### Volume per atom and Poisson's ratio computed for crystals of three elements

For 8 crystals of three elements, the volume per atom and Poisson's ratio were calculated with PBEsol in VASP 6.6.1 and are given in the table. The mean atomic mass is not a calculated result but follows from the formula.

| crystal | structure | volume per atom (Å³) | mean atomic mass (u) | Poisson's ratio |
|---|---|---|---|---|
| Mg4SiPb | P4/mmm | 23.6 | 55.4 | 0.229 |
| Ti3AuC | Pm-3m | 14.1 | 70.5 | 0.236 |
| RbClO3 | R3m | 17.3 | 33.8 | 0.253 |
| Ti4BeRu3 | Im-3m | 13.8 | 63.0 | 0.281 |
| SrWO3 | cubic perovskite | 12.5 | 63.9 | 0.332 |
| BeCd2Se3 | P3m1 | 24.3 | 78.5 | 0.352 |
| SrCd2Bi2 | P-3m1 | 31.6 | 146.1 | 0.354 |
| KAg3Br4 | Pm-3m | 25.1 | 85.3 | 0.372 |

The Poisson's ratio ranges from 0.229 for Mg4SiPb to 0.372 for KAg3Br4. Crystals with a higher Poisson's ratio tend to have a higher mean atomic mass as well. This does not hold for Ti4BeRu3 and Ti3AuC. The Poisson's ratio of Ti4BeRu3 is higher, 0.281 against 0.236, while its mean atomic mass is lower, 63.0 u against 70.5 u.